## Table of minimum optical phonon frequency, mean nearest-neighbour distance, net spin moment per atom and maximum zone-centre phonon frequency without LO shift for crystals of space group R-3

For 6 crystals of space group R-3, we calculated the minimum optical phonon frequency, mean nearest-neighbour distance, net spin moment per atom and maximum zone-centre phonon frequency without LO shift with PBEsol, using the unnamed code. The results are collected in the table.

| crystal | min. optical phonon at Γ (cm⁻¹) | mean nearest-neighbour distance (Å) | net moment per atom (μB) | max. phonon at Γ, no LO shift (cm⁻¹) |
|---|---|---|---|---|
| MnCoF6 | 104 | 1.845 | 0.8 | 556.0 |
| MnNiF6 | 128 | 1.839 | 0.6 | 564.8 |
| CoSnO3 | 130 | 2.036 | 0.6 | 572.2 |
| ZrNiO3 | 164 | 2.036 | 0.4 | 638.0 |
| La2MnCdO6 | 93 | 2.023 | 0.3 | 661.0 |
| La2TiInO6 | 55 | 2.100 | 0.1 | 644.5 |

In most cases, the crystals whose net spin moment per atom is larger are those whose mean nearest-neighbour distance is smaller. One exception is CoSnO3, whose net spin moment per atom of 0.6 μB is larger than the 0.3 μB of La2MnCdO6, whilst its mean nearest-neighbour distance, 2.036 Å, is larger than 2.023 Å. The mean nearest-neighbour distance ranges from 1.839 Å for MnNiF6 to 2.100 Å for La2TiInO6.